I calculated the Fermi velocity, density and volume per atom of 9 crystals of the Cu3Au type with r2SCAN+D3(BJ), using VASP 6.6.1, and put the results in the table below. The mean atomic mass isn't a calculated result. It follows directly from the formula.

```
crystal	mean Fermi velocity (×10⁵ m/s)	density (g/cm³)	mean atomic mass (u)	volume per atom (Å³)
Ag3Au	11.265	12.76	130.1	16.94
MgAg3	12.835	8.48	87.0	17.04
InAg3	12.822	10.13	109.6	17.96
LuIn3	7.445	9.23	129.9	23.35
LaIn3	6.134	7.56	120.8	26.56
La3Al	3.262	6.09	110.9	30.24
La3Sn	3.408	7.10	133.9	31.32
La3In	2.985	6.91	132.9	31.92
La3Mg	3.947	5.56	110.3	32.91
```

The volume per atom ranges from 16.94 Å³ for Ag3Au up to 32.91 Å³ for La3Mg. As a rough trend, the entries with a higher density have a smaller volume per atom. I'd point to InAg3 and MgAg3 as one exception. The density is 10.13 g/cm³ for InAg3 and 8.48 g/cm³ for MgAg3, while the volume per atom is 17.96 Å³ for InAg3 and 17.04 Å³ for MgAg3, so the volume per atom of InAg3 is larger despite its higher density. I would explain the higher density of InAg3 by its heavier atoms. They average 109.6 u, compared with 87.0 u in MgAg3, which outweighs the larger volume per atom. Averaged over the 3 crystals that contain silver, the volume per atom is 17.31 Å³. For the rest it is 29.38 Å³.